I calculated the volume per atom and elastic constant C13 of 10 crystals of three elements with PET-OMat-S. The program used was UPET 0.3.1. The results are collected in the table.

| crystal | volume per atom (Å³) | C13 (GPa) |
|---|---|---|
| CoPdSi (P-62m) | 12.68 | 154.9 |
| Ti2AlRu (Heusler) | 15.41 | 138.3 |
| MnPtO3 (R3c) | 11.51 | 136.0 |
| TaAl2Ni (I-4m2) | 14.74 | 100.1 |
| PdPt2Sn6 (P-3m1) | 23.43 | 85.8 |
| GaFe6Si (R-3m) | 11.36 | 76.7 |
| Si5Ge5Sn2 (P3m1) | 24.22 | 26.8 |
| GaIn2Bi3 (I-4m2) | 38.16 | 25.9 |
| Na2CuCl3 (P-3m1) | 20.56 | 22.0 |
| Ba2CuTe3 (P-6) | 49.70 | -2.0 |

CoPdSi has an elastic constant C13 of 154.9 GPa. This is the highest elastic constant C13 in the table. Ba2CuTe3 has the lowest elastic constant C13, at -2.0 GPa. When the volume per atom is larger, the elastic constant C13 is usually lower. One exception can be seen when Ti2AlRu is compared with GaFe6Si. Ti2AlRu has the larger volume per atom, 15.41 Å³ against 11.36 Å³. But its elastic constant C13 is higher, 138.3 GPa against 76.7 GPa.